### Maximum gap near the Fermi level and maximum atomic spin moment for point defects in crystals that contain lithium

The table lists the maximum gap near the Fermi level and maximum atomic spin moment of 11 point defects in crystals that contain lithium, calculated with r2SCAN in GPAW. The crystal structures were relaxed beforehand with PBE.

| crystal | crystal structure | defect | max. gap near the Fermi level (eV) | max. spin moment of an atom (μB) |
|---|---|---|---|---|
| LiBeAs | P4/nmm | As vacancy, cell of 47 atoms | 1.000 | 0.025 |
| CsLiBr2 | P4/nmm | Br vacancy (6-fold site), cell of 31 atoms | 3.590 | 0.028 |
| NaLiN2O6 | R-3 | Cd-doped, cell of 40 atoms | 2.955 | 0.060 |
| Li3PO4 | Pmn2_1 | Li vacancy (site 1 of 2), cell of 31 atoms | 6.490 | 0.096 |
| Li4SeS | R-3m | N-doped, cell of 24 atoms | 2.458 | 0.280 |
| Li2ZrWO6 | R3 | 16.7% N | 1.555 | 0.284 |
| Li2Se | Immm | F interstitial, +0.5% biaxial strain in the (110) plane, cell of 25 atoms | 2.581 | 0.307 |
| Li2CuO2 | Immm | 25% F | 0.749 | 0.350 |
| Li3BrCl2 | P3m1 | Te-doped, cell of 48 atoms | 3.417 | 0.356 |
| LiScBi2O7 | C2 | 14.3% N | 2.604 | 0.411 |
| LiYS2 | R-3m | 25% Ti | 1.061 | 0.756 |

The largest maximum atomic spin moment in the table belongs to LiYS2 with 25% Ti (0.756 μB), the smallest to the As vacancy in LiBeAs (0.025 μB). Knowing the maximum atomic spin moment of a crystal in this table says little about its maximum gap near the Fermi level.